Here 16 crystals of space group P4mm are set side by side by their maximum atomic spin moment and density. Every value was computed with PBEsol using VASP.

| crystal | max. spin moment of an atom (μB) | density (g/cm³) |
|---|---|---|
| Fe3Cu5 | 2.464 | 8.9 |
| NiIrRuGe | 0.676 | 13.6 |
| Al2CoNi3 | 0.533 | 7.2 |
| FeNi3Pt4 | 3.003 | 16.1 |
| TiFeNiPt | 2.515 | 11.3 |
| Fe5Co6CuPt2 | 2.684 | 11.1 |
| ZnCo3Ni3Pd | 1.724 | 9.7 |
| Fe4SbAs | 2.482 | 8.5 |
| FeCoBi2O6 | 3.345 | 8.9 |
| Mn5Co3NiPt | 3.317 | 9.8 |
| Nb5Co11 | 0.800 | 9.6 |
| ScTaFeRu | 0.149 | 10.6 |
| Mg2Fe3Co3C2 | 1.420 | 6.5 |
| Fe2Co3Ag3 | 2.865 | 9.7 |
| MnAlCoNi | 3.131 | 7.2 |
| Li2Cr2CS | 0.238 | 3.8 |

No consistent relation between the density and the maximum atomic spin moment emerges from these values.